**Tabulated band gap and effective electron mass of crystals of space group Cm that contain nitrogen**

The table below lists the band gap and effective electron mass of 15 crystals of space group Cm that contain nitrogen, calculated with PBE in SIESTA. The geometries had been optimized with PBEsol prior to the calculations reported here. Calculations of this kind do not show whether all of these crystals can be made, and some of them exist only on paper.

```
crystal	band gap (eV)	electron mass (mₑ)
Y3Al5N8	1.88	0.29
YSc2In3N6	1.12	0.15
AlInB4N6	3.06	1.20
YAl4GaN6	2.86	0.27
YInN2	1.21	0.16
AlGa5N6	2.37	0.20
Hf2Si3GeN8	1.75	0.36
YSc2Al3N6	0.82	0.34
YSc3InN5	0.71	0.38
ScAl4GaN6	3.55	0.30
Al4InBN6	2.70	0.34
Al5Ga3N8	3.38	0.27
InB5N6	0.66	0.54
AlGaIn6N8	0.55	0.13
YSc2Ga3N6	0.98	0.44
```

The effective electron mass ranges from 0.13 mₑ for AlGaIn6N8 to 1.20 mₑ for AlInB4N6. Knowing the effective electron mass of a crystal in this table gives no clear indication of its band gap.